Calculated formation energy, mean nearest-neighbour distance and density of crystals of space group Imma

We calculated the formation energy, mean nearest-neighbour distance and density of 16 crystals of space group Imma with PBE, using Quantum ESPRESSO 7.5. The results are given in the table.

| crystal | formation energy (eV/atom) | mean nearest-neighbour distance (Å) | density (g/cm³) |
|---|---|---|---|
| Ge2SnN4 | 0.2107 | 1.98 | 6.664 |
| Ge2SiN4 | −0.2733 | 1.91 | 5.658 |
| TaNbAl4 | −0.2890 | 2.71 | 6.498 |
| LiCuPt | −0.3374 | 2.63 | 9.644 |
| HfCoNi | −0.3958 | 2.57 | 12.012 |
| TiSnS4 | −0.7728 | 2.48 | 3.630 |
| Nb2CN | −0.8206 | 2.19 | 7.956 |
| ZrHfSi2S2 | −1.1767 | 2.60 | 6.363 |
| In2SiGeO7 | −1.8518 | 1.91 | 6.436 |
| Li2PtP2O7 | −1.9459 | 1.66 | 4.033 |
| Li2PdP2O7 | −1.9783 | 1.66 | 3.106 |
| Li2NiP2O7 | −2.0315 | 1.64 | 2.751 |
| ScZnGaO4 | −2.2998 | 2.03 | 5.037 |
| BaSrI2F2 | −2.9282 | 2.88 | 4.577 |
| MgF2 | −3.4318 | 1.93 | 1.836 |
| BaSrF4 | −3.8938 | 2.58 | 4.470 |

At 0.2107 eV/atom, the formation energy of Ge2SnN4 is the highest in the set. The formation energy of BaSrF4 is the lowest, at −3.8938 eV/atom. The density tends to be higher in crystals whose formation energy is higher.

An exception is Ge2SiN4. Its formation energy is higher than that of Nb2CN (−0.2733 eV/atom against −0.8206 eV/atom), but its density is lower: 5.658 g/cm³ against 7.956 g/cm³. The series Li2NiP2O7 −2.0315 eV/atom, Li2PdP2O7 −1.9783 eV/atom, Li2PtP2O7 −1.9459 eV/atom shows a formation energy that rises with each step down the group. For the 3 crystals that contain fluorine, the mean formation energy is −3.4179 eV/atom, against −1.0740 eV/atom for the rest.

The calculations say nothing about whether each of these crystals can be made. Some are known only on paper.